Consider the 9 films with (100) faces in the table below, whose mean nearest-neighbour distance and density of states near the Fermi level have been obtained from r2SCAN calculations run in VASP 6.6.1.

```
crystal,crystal structure,film,mean nearest-neighbour distance (Å),DOS within 0.2 eV of the Fermi level (states/eV per atom)
Ti3Al2Ga(100),C2/m,16.9 Å,2.773,0.924
InAg(100),C2/m,7.2 Å,2.935,0.319
IrRu3(100),Imm2,4.1 Å,2.466,1.675
SrAuSi3(100),I4mm,6.6 Å,2.646,0.451
PtRu(100),Pmn2_1,4.1 Å,2.470,1.480
Al4RuMo(100),Cmmm,4.5 Å,2.592,0.799
Si3GeC2(100),I-4m2,8.1 Å,1.948,0.182
Cu3Ge(100),Pmmn,8.3 Å,2.545,0.258
NiCu5(100),C2/m,11.3 Å,2.463,0.434
```

Sorting the crystals by density of states near the Fermi level leaves the mean nearest-neighbour distance scattered, so within this table the two are not clearly related. Of all the crystals in the table, InAg(100) has the largest mean nearest-neighbour distance, 2.935 Å, and Si3GeC2(100) the smallest, 1.948 Å.